The table lists 10 crystals of space group Amm2 that contain bismuth. For each, it gives the density, effective electron mass, formation energy and effective hole mass. All values were calculated with PBE in VASP.

| crystal | density (g/cm³) | electron mass (mₑ) | formation energy (eV/atom) | hole mass (mₑ) |
|---|---|---|---|---|
| TaPb2BiO6 | 8.35 | 0.6 | -1.7089 | 0.670 |
| KSn2BiO6 | 6.79 | 0.3 | -1.5097 | 1.614 |
| Sr2Bi2BrClO4 | 5.95 | 0.6 | -2.0058 | 2.857 |
| KZr2BiO6 | 5.89 | 1.1 | -2.6275 | 1.851 |
| KTi2BiO6 | 5.71 | 2.6 | -2.4487 | 1.605 |
| CsRb3Pd2Bi2As2 | 5.31 | 0.2 | -0.4429 | 0.718 |
| Rb2PdBiAs | 5.19 | 0.2 | -0.4314 | 0.736 |
| Ca8Bi3SbO2 | 4.88 | 0.2 | -1.5491 | 0.201 |
| Cs4LiAgBi2 | 4.76 | 0.2 | -0.3866 | 3.437 |
| Ca8BiSb3O2 | 4.19 | 0.2 | -1.6050 | 0.238 |

The effective electron mass and the density tend to rise together. A larger effective electron mass usually comes with a higher density. Some crystals may not follow. Not every pair fits. KTi2BiO6 has the larger effective electron mass, 2.6 mₑ compared with 0.3 mₑ for KSn2BiO6. Its density, 5.71 g/cm³, is lower than the 6.79 g/cm³ of KSn2BiO6. Among these crystals, TaPb2BiO6 has the highest density. Ca8BiSb3O2 has the lowest one.